We computed the defect formation energy and gap between filled and empty levels of 14 point defects in crystals that contain sulfur with PBE+D3(BJ) in Quantum ESPRESSO. The values are listed below.

| crystal | crystal structure | defect | defect formation energy (eV) | gap between filled and empty levels (eV) |
|---|---|---|---|---|
| GeSnSe3S | P3m1 | Se-on-Sn antisite, cell of 24 atoms | 1.331 | 0.000 |
| In4TeSe2S | P3m1 | S-on-Te antisite, cell of 32 atoms | −0.815 | 0.292 |
| SnS2 | P6_3mc | S interstitial, cell of 25 atoms | 2.358 | 0.108 |
| Ga8Se7S | P1 | Ga vacancy (site 3 of 8), cell of 31 atoms | 2.292 | 0.000 |
| SeS2 | C2 | Li interstitial, cell of 25 atoms | −0.768 | 0.144 |
| Sn2SeS3 | P3m1 | Se-on-Sn antisite (next to 3 S and 3 Se), −1% biaxial strain in the (0001) plane, cell of 24 atoms | 1.694 | 0.874 |
| GaInS2 | P-6m2 | In-on-Ga antisite, cell of 32 atoms | 0.259 | 1.038 |
| GeS2 | P4_2/nmc | Ge vacancy, cell of 23 atoms | 1.698 | 0.026 |
| Sb4Te4SeS | Pm | Cu interstitial, cell of 31 atoms | 0.946 | 0.000 |
| In2SeS | P-6m2 | Se vacancy, cell of 31 atoms | 2.118 | 0.553 |
| Sb2S3 | R-3m | S vacancy (6-fold site), cell of 34 atoms | 1.967 | 0.000 |
| Ga3InSe3S | P3m1 | S interstitial, cell of 33 atoms | −0.105 | 0.693 |
| SbSI | Pnma | Li interstitial, cell of 25 atoms | −0.712 | 0.000 |
| Sn3SeS5 | P3m1 | S vacancy (site 2 of 5), cell of 35 atoms | 1.759 | 0.609 |

In this table, the gap between filled and empty levels and the defect formation energy show no clear relation to each other. Averaged over the 4 crystals that contain tin, the defect formation energy is 1.785 eV. For the others, the mean is 0.688 eV. The defect formation energy is highest for the S interstitial in SnS2 (2.358 eV) and lowest for the S-on-Te antisite in In4TeSe2S (−0.815 eV).

All defects are treated as neutral. Their energies are given for atoms exchanged with the pure elements.